# Point defects in crystals that contain hafnium: defect formation energy, maximum shift of a host atom and outward shift of the neighbours

The defect formation energy, maximum shift of a host atom and outward shift of the neighbours of 13 point defects in crystals that contain hafnium were calculated with PBEsol in VASP 6.6.1 and are gathered in the table that follows.

```
crystal,crystal structure,defect,defect formation energy (eV),max. shift of a host atom (Å),mean outward shift of neighbours (Å)
Zr2HfSiO8,I-4,"Si-on-Zr antisite (4-fold site), cell of 24 atoms",3.07,0.340,-0.328
ZrHf2NbO8,Amm2,"O vacancy (site 2 of 6), cell of 23 atoms",4.74,0.283,-0.272
HfSnSe2S2,–,"Hf vacancy, sheet, cell of 35 atoms",5.74,0.727,-0.262
ZrHfSi2,Pmn2_1,"Hf vacancy, cell of 31 atoms",3.84,0.115,-0.078
Zr3HfO8,Pmm2,"O vacancy (site 3 of 6), cell of 23 atoms",6.00,0.094,-0.053
HfTiN,Cmmm,"Ti-on-Hf antisite, cell of 24 atoms",0.11,0.070,-0.053
Hf2CoAuSn2,R3m,"Hf vacancy (10-fold site), cell of 23 atoms",4.16,0.114,-0.036
Zr3Hf,P-6m2,"Zr-on-Hf antisite, cell of 36 atoms",0.00,0.011,0.010
HfTiN2,P4/mmm,"Hf-on-Ti antisite, +2% biaxial strain in the (001) plane, cell of 32 atoms",-0.34,0.066,0.013
HfNb3N4,P-6m2,"Hf vacancy, cell of 31 atoms",2.24,0.054,0.043
Zr3HfCN3,R3m,"N vacancy (site 1 of 3), cell of 31 atoms",3.24,0.056,0.052
Zr2HfTiN4,I4/mmm,"N vacancy (next to 2 Hf, 2 Ti and 2 Zr), cell of 31 atoms",3.29,0.100,0.054
HfSiO4,Cmmm,"Hf vacancy, cell of 23 atoms",13.35,0.408,0.165
```

Crystals with a higher defect formation energy tend to have a larger maximum shift of a host atom as well, though the trend is not strict. Among the crystals that break the pattern are the O vacancy in Zr3HfO8 and the Si-on-Zr antisite in Zr2HfSiO8, where a higher defect formation energy for the O vacancy in Zr3HfO8 (6.00 eV against 3.07 eV) goes with a smaller maximum shift of a host atom (0.094 Å against 0.340 Å). Taking only the 5 crystals that contain nitrogen, the maximum shift of a host atom averages 0.069 Å, whereas the others average 0.262 Å. Of the crystals in the table, the Hf vacancy in HfSnSe2S2 has the largest maximum shift of a host atom, at 0.727 Å, and the Zr-on-Hf antisite in Zr3Hf has the smallest, at 0.011 Å. Defects here carry no charge, and their energies are taken relative to the pure elements with which atoms are exchanged.